Table of net spin moment per atom and density of states near the Fermi level for films that contain gallium

Each row of the table is one of 9 films that contain gallium. The columns give the net spin moment per atom and density of states near the Fermi level. All entries were obtained with PBEsol in GPAW 26.7.0.

| crystal | crystal structure | film | net moment per atom (μB) | DOS within 0.2 eV of the Fermi level (states/eV per atom) |
|---|---|---|---|---|
| ZrGaCo2(110) | Heusler | 4.2 Å | 0.000 | 0.68 |
| Ga3Co2Ir(110) | P4/mmm | 6.2 Å | 0.112 | 0.77 |
| TiMnGa2(110) | Pmmm | 4.4 Å | 0.743 | 0.97 |
| Mn2GaB(010) | Pmn2_1 | 6.5 Å | 1.054 | 0.55 |
| GaCo3(0001) | P6_3/mmc | 8.1 Å | 1.070 | 1.22 |
| MnGaFeAs(001) | P2_1 | 4.7 Å | 1.206 | 0.57 |
| GaFeCo2(110) | – | 8 Å, Ga at the surface | 1.273 | 0.62 |
| MnGa(110) | P4/mmm | 7.6 Å | 1.281 | 0.75 |
| GaFe3(111) | Cu3Au type | 8.3 Å | 1.731 | 0.99 |

Sorting the crystals by density of states near the Fermi level does not put them in any clear order of net spin moment per atom. GaCo3(0001) has the highest density of states near the Fermi level of the table, 1.22 states/eV per atom. Mn2GaB(010) has the lowest, 0.55 states/eV per atom.